## Table of formation energy, density, mean nearest-neighbour distance and band gap for crystals of space group C2/c

The formation energy, density, mean nearest-neighbour distance and band gap shown here for 19 crystals of space group C2/c come from PBEsol calculations run in Quantum ESPRESSO.

| crystal | formation energy (eV/atom) | density (g/cm³) | mean nearest-neighbour distance (Å) | band gap (eV) |
|---|---|---|---|---|
| CaTiCl5 | -1.94 | 2.4 | 2.424 | 0.000 |
| SrC2S2N2 | -0.46 | 2.6 | 1.520 | 3.668 |
| NaLiV2O6 | -2.38 | 2.8 | 1.779 | 3.127 |
| Al2Ge2O7 | -2.33 | 4.1 | 1.747 | 3.536 |
| KSbO2 | -1.53 | 4.4 | 2.153 | 1.836 |
| Zr3HfS8 | -1.51 | 4.9 | 2.507 | 0.805 |
| MgZnGe2O6 | -1.92 | 5.0 | 1.806 | 2.425 |
| Sc2Al2InN5 | -1.26 | 5.3 | 2.098 | 1.511 |
| La2SO6 | -2.82 | 5.5 | 1.880 | 4.788 |
| YNbO4 | -3.28 | 5.6 | 1.952 | 3.566 |
| FeAs4 | -0.13 | 6.6 | 2.318 | 0.147 |
| Y2InN3 | -1.19 | 6.7 | 2.382 | 1.350 |
| Co4B3 | -0.31 | 7.9 | 1.947 | 0.000 |
| PtP2 | -0.63 | 8.6 | 2.252 | 0.000 |
| Ta2O5 | -2.90 | 8.8 | 1.900 | 3.142 |
| HfSiGe | -0.56 | 9.4 | 2.660 | 0.000 |
| Cu2PtO2 | -0.15 | 9.7 | 1.854 | 0.000 |
| Ni2Pd | 0.04 | 10.4 | 2.509 | 0.000 |
| NiPd3 | 0.04 | 11.4 | 2.624 | 0.000 |

As a rule, a larger mean nearest-neighbour distance goes with a smaller band gap in this table, though not in every case. One exception is KSbO2: its mean nearest-neighbour distance is larger than that of Cu2PtO2 (2.153 Å against 1.854 Å), yet its band gap is larger (1.836 eV against 0.000 eV). Of all entries, HfSiGe has the largest mean nearest-neighbour distance, at 2.660 Å, and SrC2S2N2 the smallest, at 1.520 Å.